### Table of net spin moment per atom and density of states near the Fermi level: crystals of space group P4/nmm

For 6 crystals of space group P4/nmm, VASP 6.6.1 calculations at the AM05 level give the net spin moment per atom and density of states near the Fermi level shown below. Before these calculations, each structure was relaxed with PBE.

```
crystal  net moment per atom (μB)  DOS within 0.2 eV of the Fermi level (states/eV per atom)
VMnP                         0.34                                                      0.818
LiMnAs                       0.54                                                      0.457
PdRuGe                       0.10                                                      1.280
TaMnP                        0.51                                                      0.574
HfMnP                        0.59                                                      0.471
LiFeAs                       0.39                                                      0.807
```

The net spin moment per atom is mostly smaller where the density of states near the Fermi level is higher. HfMnP and LiMnAs break the pattern. The density of states near the Fermi level of HfMnP is higher (0.471 states/eV per atom against 0.457 states/eV per atom), but its net spin moment per atom is larger (0.59 μB against 0.54 μB). Net spin moment per atom ranges from 0.10 μB for PdRuGe to 0.59 μB for HfMnP.